For 12 crystals that contain lead we ran PBEsol calculations in the unnamed plane-wave code. The table shows the resulting density and volume per atom. The mean atomic mass in the table is not a calculated result. It follows directly from the formula.

```
crystal        structure  mean atomic mass (u)  density (g/cm³)  volume per atom (Å³)
ZrPb2             P2_1/m                   169            11.35                  24.6
SrHf2PbO6           P4mm                    75             8.86                  14.0
CuPb2H6           I4/mmm                    54             8.48                  10.5
HgSn2Pb3Te6         C2/m                   152             8.02                  31.5
PbF2            fluorite                    82             7.94                  17.1
Sn2Pb3Te4Se         I4mm                   145             7.63                  31.5
Sn2Pb2Te3Se         Pmmm                   139             7.44                  31.1
SnPb2SeS2           I4mm                   113             7.21                  26.0
Sn3Pb3Te2SeS3         Cm                   117             7.08                  27.5
PbBiSbS3O3            P1                    76             6.46                  19.5
Ge9Sn4Pb3           P3m1                   109             6.30                  28.8
GePbB2O6             R-3                    40             5.99                  11.0
```

Taking only the 6 crystals that contain tin, the mean volume per atom comes to 29.4 Å³. The rest of the table gives 16.1 Å³. On the whole, a higher mean atomic mass goes with a larger volume per atom in this table. Expect some exceptions. Compare ZrPb2 with Sn2Pb2Te3Se: ZrPb2 has a higher mean atomic mass (169 u versus 139 u), and still its volume per atom of 24.6 Å³ is smaller than the 31.1 Å³ of Sn2Pb2Te3Se.